Calculated mean nearest-neighbour distance and surface energy of films with (11-20) faces that contain oxygen

We start with 11 films with (11-20) faces that contain oxygen. Their mean nearest-neighbour distance and surface energy were calculated with PET-OMat-S in UPET 0.3.1, and the table shows the results.

```json
[
  {"crystal": "CoAs2O6(11-20)", "crystal structure": "P-31m", "film": "9.6 Å", "mean nearest-neighbour distance (Å)": 1.838, "surface energy (J/m²)": 1.1},
  {"crystal": "TiZnO3(11-20)", "crystal structure": "R3c", "film": "7.7 Å", "mean nearest-neighbour distance (Å)": 1.858, "surface energy (J/m²)": 0.9},
  {"crystal": "LiTaO3(11-20)", "crystal structure": "R-3", "film": "5.3 Å", "mean nearest-neighbour distance (Å)": 1.912, "surface energy (J/m²)": 0.5},
  {"crystal": "TaCuO3(11-20)", "crystal structure": "R-3c", "film": "10.3 Å", "mean nearest-neighbour distance (Å)": 1.913, "surface energy (J/m²)": 0.7},
  {"crystal": "AlInO3(11-20)", "crystal structure": "R3c", "film": "10.3 Å", "mean nearest-neighbour distance (Å)": 1.922, "surface energy (J/m²)": 1.2},
  {"crystal": "CoPdO2(11-20)", "crystal structure": "R-3m", "film": "8.6 Å", "mean nearest-neighbour distance (Å)": 1.924, "surface energy (J/m²)": 1.2},
  {"crystal": "CrAuO2(11-20)", "crystal structure": "R-3m", "film": "9.1 Å", "mean nearest-neighbour distance (Å)": 1.994, "surface energy (J/m²)": 1.2},
  {"crystal": "Na2TaNbO6(11-20)", "crystal structure": "R-3", "film": "8.2 Å", "mean nearest-neighbour distance (Å)": 2.007, "surface energy (J/m²)": 1.0},
  {"crystal": "SrSb2O6(11-20)", "crystal structure": "P-31m", "film": "8.0 Å", "mean nearest-neighbour distance (Å)": 2.021, "surface energy (J/m²)": 1.2},
  {"crystal": "La3LuO6(11-20)", "crystal structure": "P3m1", "film": "7.7 Å", "mean nearest-neighbour distance (Å)": 2.243, "surface energy (J/m²)": 0.9},
  {"crystal": "KGdO2(11-20)", "crystal structure": "R-3m", "film": "7.0 Å", "mean nearest-neighbour distance (Å)": 2.322, "surface energy (J/m²)": 0.9}
]
```

The mean nearest-neighbour distance ranges from 1.838 Å for CoAs2O6(11-20) up to 2.322 Å for KGdO2(11-20). If you compare the surface energy with the mean nearest-neighbour distance crystal by crystal, no clear trend appears. The mean nearest-neighbour distance of TaCuO3(11-20), 1.913 Å, is close to the 1.924 Å of CoPdO2(11-20), but the two crystals are clearly apart in surface energy, with 0.7 J/m² and 1.2 J/m².